### Films with (11-20) faces that contain nitrogen and their electron affinity and ionisation energy

Listed here are 11 films with (11-20) faces that contain nitrogen together with their electron affinity and ionisation energy, each value having been calculated at the HSE06@PBE level in GPAW 26.7.0. Before the calculations, the structures were relaxed with PBE.

\begin{tabular}{lrrrr}
\hline
crystal & crystal structure & film & electron affinity (eV) & ionisation energy (eV) \\
\hline
Ga5In10As11N4(11-20) & – & 11 Å, N at the surface & 4.799 & 5.152 \\
Al5B5Sb2N8(11-20) & – & 7 Å, Sb at the surface & 3.586 & 5.424 \\
CaCN2(11-20) & R-3m & 7.4 Å & 1.399 & 5.462 \\
MgSiN2(11-20) & R3m & 9.3 Å & 2.842 & 5.684 \\
AlBPN(11-20) & P3m1 & 6.3 Å & 3.034 & 5.751 \\
MgGeN2(11-20) & P3m1 & 8.1 Å & 3.985 & 5.849 \\
Al3B3AsN5(11-20) & – & 9 Å, As at the surface & 3.373 & 5.909 \\
AlGaB2N4(11-20) & P3m1 & 5.8 Å & 2.720 & 5.950 \\
InAlN2(11-20) & R3m & 6.7 Å & 4.172 & 6.069 \\
Al2GaInN4(11-20) & P3m1 & 8.1 Å & 3.915 & 6.205 \\
ZnSiN2(11-20) & R3m & 6.1 Å & 3.940 & 6.652 \\
\hline
\end{tabular}

At the upper end of the range of electron affinities stands Ga5In10As11N4(11-20) with 4.799 eV, and at the lower end CaCN2(11-20) with 1.399 eV. The electron affinity and the ionisation energy show no evident connection across these crystals. A mean electron affinity of 4.295 eV is found for the 3 entries that contain indium, against 3.110 eV for the rest of the table.